Here we list 11 crystals that contain oxygen together with their mean nearest-neighbour distance and isotopically pure lattice thermal conductivity at 300 K. The values are results of PET-OMat-S+D3(BJ) calculations that we run in UPET. Unlike the other values, the mean atomic mass follows directly from the formula.

| crystal | structure | mean atomic mass (u) | mean nearest-neighbour distance (Å) | lattice thermal conductivity at 300 K, single isotopes (W/(m K)) |
|---|---|---|---|---|
| GeO2 | I4_1/amd | 34.9 | 1.89 | 29.40 |
| B6O | R-3m | 11.6 | 1.57 | 268.55 |
| TiO2 | I4_1/amd | 26.6 | 1.94 | 8.83 |
| LuBi2ClO4 | P4/mmm | 86.5 | 2.38 | 6.42 |
| SiGeO4 | Pmn2_1 | 27.5 | 1.82 | 32.82 |
| LiGeBO4 | I-4 | 22.1 | 1.59 | 21.08 |
| HfO2 | I4_1/amd | 70.2 | 2.06 | 16.40 |
| LuBi2IO4 | P4/mmm | 98.0 | 2.42 | 4.99 |
| ZrO2 | I4_1/amd | 41.1 | 2.07 | 11.73 |
| CaSb2O6 | P-31m | 42.2 | 2.05 | 11.58 |
| Al2O3 | R-3c | 20.4 | 1.86 | 34.44 |

B6O shows the highest isotopically pure lattice thermal conductivity at 300 K in the table, at 268.55 W/(m K), while LuBi2IO4 has the lowest, at 4.99 W/(m K). Most crystals that have a larger mean nearest-neighbour distance show a lower isotopically pure lattice thermal conductivity at 300 K. The tendency does not hold for HfO2 and TiO2. With 2.06 Å against 1.94 Å, HfO2 has the larger mean nearest-neighbour distance, yet its isotopically pure lattice thermal conductivity at 300 K (16.40 W/(m K)) is higher than that of TiO2 (8.83 W/(m K)).